Crystals that contain lanthanum, calculated densities of states near the Fermi level

For 7 crystals that contain lanthanum, densities of states near the Fermi level were calculated with PBE using CP2K 2026.2 and are tabulated below. All calculations used structures relaxed earlier with PBEsol. Unlike the other columns, the mean atomic mass is taken from the formula.

```
crystal            DOS within 0.2 eV of the Fermi level (states/eV per atom)  mean atomic mass (u)
La6MgAl (P4/mmm)                                                        1.18                110.59
LaGaRu (P4/nmm)                                                         0.45                103.23
LaNi2As2 (P4/nmm)                                                       0.41                 81.23
La2ZrCuS6 (Fm-3m)                                                       0.29                 62.50
LaPd2P2 (I4/mmm)                                                        0.29                 82.74
LaAl2PbO6 (R32)                                                         0.25                 49.61
KLaHfBiO6 (F-43m)                                                       0.21                 66.15
```

Density of states near the Fermi level and mean atomic mass tend to rise together. Compared with LaPd2P2, LaNi2As2 has the higher density of states near the Fermi level (0.41 states/eV per atom against 0.29 states/eV per atom), yet its mean atomic mass of 81.23 u is lower than the 82.74 u of LaPd2P2.